### Point defects in crystals that contain oxygen: calculated maximum gap near the Fermi level and maximum atomic spin moment

Calculations with SIESTA 5.4.2 at the PBEsol level supply the maximum gap near the Fermi level and maximum atomic spin moment of the 20 point defects in crystals that contain oxygen assembled in the table. All crystals were first relaxed at the r2SCAN level, and these structures were then used throughout.

\begin{tabular}{lrrrr}
\hline
crystal & crystal structure & defect & max. gap near the Fermi level (eV) & max. spin moment of an atom (μB) \\
\hline
SrTiO3 & I4/mcm & Mn-doped, cell of 40 atoms & 1.44 & 2.59 \\
SrWO4 & I4\_1/a & W vacancy, cell of 23 atoms & 1.69 & 1.49 \\
LiV2O5 & Pnma & Mo-doped, cell of 32 atoms & 1.75 & 1.24 \\
NbInO4 & P2/c & In vacancy, cell of 23 atoms & 2.67 & 1.08 \\
TaGa2SbO8 & Cmmm & Ga vacancy, cell of 23 atoms & 1.37 & 0.75 \\
CaMo2PbO8 & I-4 & 6.25\% Cl & 2.06 & 0.69 \\
LiNbO3 & R3c & Y-doped, cell of 40 atoms & 2.65 & 0.65 \\
Sc2GaInO6 & R3 & Sc vacancy (site 2 of 2), cell of 39 atoms & 2.82 & 0.60 \\
KTaO3 & cubic perovskite & Ta vacancy, cell of 39 atoms & 1.57 & 0.57 \\
HfWO5 & Cc & Ta-doped, cell of 28 atoms & 2.25 & 0.52 \\
CaLi2SiO4 & I-42m & Ca-on-Li antisite, cell of 32 atoms & 4.93 & 0.28 \\
Ta2O5 & Cmmm & 25\% Pd & 0.40 & 0.27 \\
Mg2SiO4 & P-3m1 & Sb-doped, cell of 42 atoms & 2.35 & 0.25 \\
HfPbO3 & R3c & Ag-doped, cell of 30 atoms & 2.76 & 0.19 \\
BPO4 & I-4 & Hg-doped, cell of 48 atoms & 4.50 & 0.18 \\
MgSnO3 & R-3 & 25\% Al & 3.01 & 0.17 \\
LiBiO3 & R3c & Hf-doped, cell of 40 atoms & 0.81 & 0.13 \\
TaVO5 & P4/nmm & Ge-doped, cell of 28 atoms & 2.05 & 0.08 \\
InGaZnO4 & R3m & Ca-doped, cell of 28 atoms & 1.57 & 0.08 \\
SrTa2O6 & P4/mmm & Sr interstitial, cell of 37 atoms & 2.34 & 0.00 \\
\hline
\end{tabular}

Across the table, the maximum gap near the Fermi level and the maximum atomic spin moment appear largely unrelated. The 3 crystals that contain strontium have a mean maximum atomic spin moment of 1.36 μB, compared with 0.45 μB for the remainder.